Table of change in volume per atom and distance to the site's neighbours for point defects in crystals that contain germanium

We calculated the change in volume per atom and distance to the site's neighbours of 13 point defects in crystals that contain germanium with PBE as implemented in GPAW, and the values are collected in the table.

\begin{tabular}{lrrrr}
\hline
crystal & crystal structure & defect & change in volume (\%) & mean distance to neighbours (Å) \\
\hline
Si4Ge3Sn & Pm & 16.7\% Bi & 4.3 & 2.71 \\
Si5Ge6Sn & Pmm2 & Bi-doped, cell of 24 atoms & 3.6 & 2.79 \\
CoGe & P2\_13 & Pt-doped, cell of 32 atoms & 2.0 & 2.73 \\
Si2GeC & R3m & 12.5\% Al, +0.5\% biaxial strain in the (0001) plane & 1.2 & 2.14 \\
Si3Ge4 & R3m & In-doped, cell of 42 atoms & 1.1 & 2.57 \\
W4Si7Ge & Amm2 & Zn-doped, cell of 24 atoms & 0.6 & 2.67 \\
SiGe2Sn & P-4m2 & 12.5\% Ga & 0.5 & 2.52 \\
SiGe3 & Cm & 11.1\% Ga & 0.4 & 2.49 \\
WSiGe & I4mm & Mo-doped, cell of 27 atoms & -0.1 & 2.68 \\
W3MoSi5Ge3 & Cm & 16.7\% Zn & -0.1 & 2.68 \\
SiGe2C & P3m1 & Ga-doped, cell of 36 atoms & -0.6 & 2.03 \\
Ni2Ge & Pnma & 25\% Si & -1.8 & 2.46 \\
Si3Ge5 & P-43m & N-doped, cell of 32 atoms & -3.3 & 2.13 \\
\hline
\end{tabular}

In most cases, a larger distance to the site's neighbours was accompanied by a larger change in volume per atom. The trend was broken by Mo-doped WSiGe and Si2GeC with 12.5% Al: although the distance to the site's neighbours was larger for Mo-doped WSiGe (2.68 Å) than for Si2GeC with 12.5% Al (2.14 Å), the change in volume per atom of Mo-doped WSiGe was smaller, at -0.1 % against 1.2 %.

A similar distance to the site's neighbours did not imply a similar change in volume per atom: Si4Ge3Sn with 16.7% Bi (2.71 Å) and W3MoSi5Ge3 with 16.7% Zn (2.68 Å) had values of change in volume per atom of 4.3 % and -0.1 %, respectively. Grouping the crystals showed that the 3 that contain tin had an average change in volume per atom of 2.8 %, while the remaining ones had an average of -0.1 %.